**Crystals that contain tungsten: band gaps**

For this exercise I calculated the band gaps of 14 crystals that contain tungsten with HSEsol, running VASP 6.6.1, and collected the results in the table below. The crystal structures come from an earlier relaxation with rev-vdW-DF2. The mean atomic mass column is taken from the formula, not from the calculations.

\begin{tabular}{lrr}
\hline
crystal & band gap (eV) & mean atomic mass (u) \\
\hline
W3MoTeSe2S5 (Pm) & 1.35 & 91.1 \\
WSnTe4 (P-6m2) & 0.00 & 135.5 \\
W3MoTe3S5 (Pm) & 1.24 & 99.2 \\
PtW2Te4Se2 (P3m1) & 0.00 & 136.8 \\
WMoSe4 (P-6m2) & 1.39 & 99.3 \\
V2W2Te5Se3 (P3m1) & 0.00 & 112.0 \\
W2SeS3 (P2\_1/m) & 1.45 & 90.5 \\
WMoS4 (P-6m2) & 1.45 & 68.0 \\
Zr2W2Te5Se3 (P3m1) & 0.00 & 118.8 \\
TaVW2S8 (Imm2) & 0.00 & 71.3 \\
W3MoTe2SeS5 (Pm) & 1.37 & 95.2 \\
WMo3Te4Se4 (Pm) & 1.09 & 108.2 \\
W3MoTe4Se4 (P3m1) & 0.56 & 122.8 \\
WSeS (P6\_3mc) & 1.41 & 98.3 \\
\hline
\end{tabular}

I split the table into the 7 crystals that contain molybdenum and the remaining ones. Their mean band gaps are 1.21 eV and 0.41 eV. Crystals with a higher mean atomic mass mostly have a smaller band gap. Not every pair fits. The band gap of WMoSe4 is larger than that of TaVW2S8 (1.39 eV against 0.00 eV), although the mean atomic mass of WMoSe4 is higher (99.3 u against 71.3 u). Calculations of this kind do not tell us whether all of these crystals can be made, and some of them exist only on paper.